Below are calculated values of the density, volume per atom and maximum zone-centre phonon frequency without LO shift for 17 crystals that contain oxygen, obtained with MACE-MPA-0 in MACE 0.3.16. The column of mean atomic masses is derived from the formulas, not from the calculations. Calculations of this kind do not show whether all of these crystals can be made, and some of them exist only on paper.

```
crystal             density (g/cm³)  volume per atom (Å³)  mean atomic mass (u)  max. phonon at Γ, no LO shift (cm⁻¹)
YSc2AlO6 (P4/mmm)               3.8                 13.20                    30                                603.64
Ba2Al3FeO8 (P3)                 4.0                 15.93                    39                                907.26
ScAlO3 (C2/c)                   4.1                  9.65                    24                                733.49
Zn3Sb2O8 (C2/c)                 4.7                 15.44                    44                                744.95
Ga3InB4O12 (R32)                4.8                  9.76                    28                               1290.19
Na2CrInO4 (C2/m)                4.8                 11.93                    35                                504.42
Zn6SnO7 (Imm2)                  5.6                 13.27                    44                                491.99
BaSrHfVO6 (F-43m)               6.8                 13.44                    55                                755.92
HfTiCd2O6 (R3)                  6.9                 13.17                    55                                679.92
Zn3CdO4 (P4/mmm)                6.9                 11.16                    47                                494.87
Y2TaN3O (Immm)                  7.2                 13.79                    60                                797.07
BaSrPb2O6 (Imm2)                7.7                 15.90                    74                                606.31
BaSrHfPbO6 (F-43m)              7.7                 15.22                    71                                748.15
Zr2SnPb3O9 (Pm)                 7.9                 14.95                    71                                686.93
CeLuO3 (P3m1)                   8.5                 14.13                    73                                455.07
HfNbPb2O6 (P4mm)                8.9                 14.55                    78                                592.30
Hf2SnPbO6 (P4/mmm)              9.0                 14.30                    78                                747.38
```

As a rule, though not in every case, the crystals with a higher density are also those with a higher mean atomic mass. A counterexample is Ga3InB4O12, whose density (4.8 g/cm³) is higher than that of Ba2Al3FeO8 (4.0 g/cm³) but whose mean atomic mass (28 u) is lower than the value for Ba2Al3FeO8 (39 u). Ba2Al3FeO8 has heavier atoms than Ga3InB4O12, yet it is less dense. The reason is the volume per atom, 15.93 Å³ for Ba2Al3FeO8 against 9.76 Å³ for Ga3InB4O12, because density is the mean atomic mass divided by that volume. Across the table, the density ranges from 3.8 g/cm³ for YSc2AlO6 to 9.0 g/cm³ for Hf2SnPbO6.